The values in the table come from PBE calculations in FLEUR and give the band gap and effective electron mass of 6 crystals that contain indium. The calculations start from crystal structures relaxed with PBEsol. Unlike the other values, the mean atomic mass follows from the formula and requires no calculation.

| crystal | structure | band gap (eV) | electron mass (mₑ) | mean atomic mass (u) |
|---|---|---|---|---|
| ScAlInN3 | Cm | 1.7 | 0.5 | 38.1 |
| ScInN2 | P2/m | 1.6 | 0.4 | 46.9 |
| AlInS3 | P6_3/mmc | 1.2 | 0.2 | 47.6 |
| AlGaInP3 | P3m1 | 1.2 | 0.1 | 50.7 |
| AlInO3 | I4/mcm | 0.9 | 0.2 | 38.0 |
| AlIn2N3 | I-4m2 | 0.6 | 0.1 | 49.8 |

The band gap is largest for ScAlInN3, at 1.7 eV, and smallest for AlIn2N3, at 0.6 eV. On the whole, the effective electron mass rises with the band gap, with some exceptions. AlGaInP3 and AlInO3 go against this tendency: AlGaInP3 has the larger band gap (1.2 eV against 0.9 eV), yet its effective electron mass is smaller (0.1 mₑ against 0.2 mₑ).